This table covers band gaps for 6 crystals with the zinc-blende structure. The numbers come from calculations. They were run in Quantum ESPRESSO with rSCAN. The crystal structures were relaxed beforehand with PBE. The mean atomic mass comes straight from the chemical formula. It is not part of the calculations.

```
crystal  band gap (eV)  mean atomic mass (u)
CoSi              0.00                 43.51
NbC               0.00                 52.46
TiC               0.70                 29.94
ZnO               1.09                 40.69
SiC               1.74                 20.05
MgO               4.07                 20.15
```

A similar mean atomic mass does not mean a similar band gap. SiC has 20.05 u and MgO has 20.15 u. Yet their band gap values are 1.74 eV and 4.07 eV. The mean atomic mass and the band gap tend to move in opposite directions. A higher mean atomic mass usually comes with a smaller band gap. An exception is ZnO compared with TiC. Its mean atomic mass is higher: 40.69 u versus 29.94 u. Its band gap is larger: 1.09 eV versus 0.70 eV.